The following data cover 14 crystals of space group R-3m that contain oxygen. For each crystal they give the Debye temperature and longitudinal speed of sound, calculated with MACE-MPA-0 in MACE 0.3.16.

```
crystal     elastic Debye temperature (K)  longitudinal speed of sound (km/s)
ScAl2CNO                            860.3                                9.94
Ti2CO                               737.2                                8.53
Mg6CdO7                             710.2                                7.94
ScAl3Cu2O8                          608.4                                7.62
Sc3Zn2GaO8                          568.1                                7.45
Zr2CO                               547.3                                7.23
AlInCu2O4                           405.7                                5.79
YSb5O12                             405.1                                5.28
Hf2CO                               417.8                                5.24
LiInO2                              407.9                                5.17
Hf2BO                               370.2                                4.74
Ba2TaSnO6                           364.9                                4.63
GaAuO2                              318.5                                4.47
AgBiO2                              186.3                                3.59
```

ScAl2CNO shows the highest Debye temperature in the table, with 860.3 K. AgBiO2 lies at the other end, with 186.3 K. The data show a tendency for the Debye temperature and the longitudinal speed of sound to move together. A crystal with a higher Debye temperature mostly has a higher longitudinal speed of sound. The trend does not hold for Hf2CO relative to AlInCu2O4. The Debye temperature is higher for Hf2CO (417.8 K) than for AlInCu2O4 (405.7 K). The longitudinal speed of sound of Hf2CO (5.24 km/s) is nonetheless lower than that of AlInCu2O4 (5.79 km/s). The comparison of LiInO2 with YSb5O12 gives a further counterexample. Although LiInO2 has a higher Debye temperature than YSb5O12 (407.9 K against 405.1 K), its longitudinal speed of sound is lower (5.17 km/s against 5.28 km/s). The series Ti2CO 737.2 K, Zr2CO 547.3 K, Hf2CO 417.8 K differs only in one element, taken from successive rows of one group. Along it, the Debye temperature decreases at each step.